# Volume per atom and density of elemental crystals from calculation

Below are 14 elemental crystals. For each one, VASP 6.6.1 calculations at the TM level give the volume per atom and density shown.

| crystal | structure | volume per atom (Å³) | density (g/cm³) |
|---|---|---|---|
| C | diamond | 5.611 | 3.554 |
| Mn | fcc | 10.565 | 8.635 |
| Cu | fcc | 11.271 | 9.363 |
| Cu | hcp | 11.331 | 9.312 |
| Cu | P6_3/mmc | 11.348 | 9.299 |
| Ru | hcp | 13.521 | 12.413 |
| Rh | fcc | 13.726 | 12.449 |
| Ir | fcc | 14.084 | 22.664 |
| Ir | hcp | 14.143 | 22.568 |
| Ti | hcp | 17.140 | 4.637 |
| Nb | hcp | 18.310 | 8.426 |
| Nb | Fd-3m | 18.528 | 8.327 |
| In | hcp | 25.069 | 7.605 |
| Sn | diamond | 34.345 | 5.739 |

Sn has the largest volume per atom in the table, 34.345 Å³, and C has the smallest, 5.611 Å³. If you sort by density, the volumes per atom come out with no clear pattern. The density of a crystal is its mean atomic mass over its volume per atom. A factor of 1.6605 converts u per Å³ into g/cm³.